The table lists 10 crystals that contain iodine with their band gap, formation energy and volume per atom. We calculated these values with rev-vdW-DF2, using CP2K. The mean atomic mass follows from the composition. It is not an output of the calculations.

| crystal | structure | band gap (eV) | mean atomic mass (u) | formation energy (eV/atom) | volume per atom (Å³) |
|---|---|---|---|---|---|
| Hg2IF | I4mm | 1.54 | 136.77 | −0.74 | 30.252 |
| WMoSb2I2 | P-6m2 | 0.00 | 129.52 | 0.43 | 25.718 |
| Ag2PbAsI | P3m1 | 0.53 | 124.95 | −0.17 | 28.699 |
| WMoAs2I2 | P-6m2 | 0.00 | 113.91 | 0.27 | 22.807 |
| AsI3 | P-31m | 1.78 | 113.91 | −0.53 | 38.129 |
| ScI3 | P-31m | 1.95 | 106.41 | −1.62 | 38.143 |
| ScI2 | fluorite | 0.00 | 99.59 | −1.05 | 32.967 |
| CsNaPdI2Br4 | I-4m2 | 0.00 | 92.86 | −1.13 | 34.009 |
| RbLi3I4 | Pm-3m | 3.16 | 76.74 | −1.43 | 35.229 |
| ScNbI2N2 | P-6m2 | 0.00 | 69.95 | −0.66 | 20.226 |

A larger band gap usually goes with a larger volume per atom in this set. Compare Ag2PbAsI with CsNaPdI2Br4. The band gap is larger for Ag2PbAsI (0.53 eV against 0.00 eV). The volume per atom is smaller for Ag2PbAsI (28.699 Å³ against 34.009 Å³).